Crystals of space group P3m1 that contain nitrogen: band gap and refractive index

Calculated with LDA in Quantum ESPRESSO 7.5: band gap and refractive index of 8 crystals of space group P3m1 that contain nitrogen. These calculations used structures already relaxed with PBEsol.

| crystal | band gap (eV) | long-wavelength refractive index |
|---|---|---|
| ScAl3N4 | 2.938 | 2.3 |
| ScGaInN3 | 1.466 | 3.1 |
| GaBN2 | 3.398 | 2.3 |
| YScInN3 | 1.087 | 3.1 |
| ScB3N4 | 1.435 | 2.7 |
| ScAl2InN4 | 1.701 | 2.4 |
| ScAlInN3 | 1.590 | 2.9 |
| GaAlN2 | 2.895 | 2.3 |

Of all entries, GaBN2 shows the largest band gap (3.398 eV) and YScInN3 the smallest (1.087 eV). Crystals with a larger band gap mostly have a lower refractive index. The tendency does not always hold. For ScGaInN3, the band gap is larger than for ScB3N4 (1.466 eV against 1.435 eV), and still its refractive index is higher (3.1 against 2.7). Mean band gap: 1.461 eV for the 4 crystals that contain indium, 2.667 eV for the others. Usually, LDA gives band gaps smaller than those measured. Such calculations leave open whether all of these crystals can be made. Some of them exist only on paper.